For each of 17 point defects in crystals that contain boron, the table gives the change in volume per atom and distance to the site's neighbours as calculated with PBEsol in GPAW 26.7.0.

```json
[
  {"crystal": "K3Nb3B2O12", "crystal structure": "P31m", "defect": "Ba-doped, cell of 40 atoms", "change in volume (%)": -0.388, "mean distance to neighbours (Å)": 3.03},
  {"crystal": "Ga2InBAs4", "crystal structure": "Pm", "defect": "Sn-doped, cell of 32 atoms", "change in volume (%)": 1.762, "mean distance to neighbours (Å)": 2.68},
  {"crystal": "Zr2HfMoB8", "crystal structure": "Pmmm", "defect": "25% Ta", "change in volume (%)": -1.351, "mean distance to neighbours (Å)": 2.48},
  {"crystal": "HfB2", "crystal structure": "P6/mmm", "defect": "V-doped, cell of 24 atoms", "change in volume (%)": -2.314, "mean distance to neighbours (Å)": 2.45},
  {"crystal": "Ga5BAs6", "crystal structure": "P3m1", "defect": "Ge-doped, cell of 48 atoms", "change in volume (%)": 1.858, "mean distance to neighbours (Å)": 2.44},
  {"crystal": "Mo5SiB2", "crystal structure": "I4/mcm", "defect": "P-doped, cell of 32 atoms", "change in volume (%)": 1.598, "mean distance to neighbours (Å)": 2.42},
  {"crystal": "AlBAs2", "crystal structure": "Cm", "defect": "Si-doped, cell of 32 atoms", "change in volume (%)": 2.449, "mean distance to neighbours (Å)": 2.39},
  {"crystal": "YNi2B2C", "crystal structure": "I4/mmm", "defect": "25% Au", "change in volume (%)": 7.039, "mean distance to neighbours (Å)": 2.28},
  {"crystal": "B6P5N", "crystal structure": "Cm", "defect": "Hg-doped, cell of 48 atoms", "change in volume (%)": 3.526, "mean distance to neighbours (Å)": 2.19},
  {"crystal": "InB3P4", "crystal structure": "P-4m2", "defect": "25% Se", "change in volume (%)": 4.899, "mean distance to neighbours (Å)": 2.13},
  {"crystal": "YCo2B2", "crystal structure": "I4/mmm", "defect": "Pd-doped, cell of 25 atoms", "change in volume (%)": 1.686, "mean distance to neighbours (Å)": 2.13},
  {"crystal": "LaB6", "crystal structure": "Pm-3m", "defect": "8.33% Al", "change in volume (%)": 10.772, "mean distance to neighbours (Å)": 2.03},
  {"crystal": "BP", "crystal structure": "zinc blende", "defect": "Si-doped, cell of 54 atoms", "change in volume (%)": 0.276, "mean distance to neighbours (Å)": 2.01},
  {"crystal": "AlBN2", "crystal structure": "P-4m2", "defect": "12.5% O, −1% biaxial strain in the (001) plane", "change in volume (%)": 0.515, "mean distance to neighbours (Å)": 1.91},
  {"crystal": "FeB4", "crystal structure": "Pnnm", "defect": "6.25% P", "change in volume (%)": 5.005, "mean distance to neighbours (Å)": 1.88},
  {"crystal": "WB2", "crystal structure": "P6_3/mmc", "defect": "3.12% C", "change in volume (%)": -0.309, "mean distance to neighbours (Å)": 1.68},
  {"crystal": "B6O", "crystal structure": "R-3m", "defect": "25% N", "change in volume (%)": 0.440, "mean distance to neighbours (Å)": 1.47}
]
```

The values of distance to the site's neighbours span the interval between B6O with 25% N, with 1.47 Å, and Ba-doped K3Nb3B2O12, with 3.03 Å. Judged from this table, change in volume per atom and distance to the site's neighbours are not related in any obvious manner. The mean distance to the site's neighbours is 2.50 Å for the 3 crystals that contain arsenic and 2.15 Å for the remainder.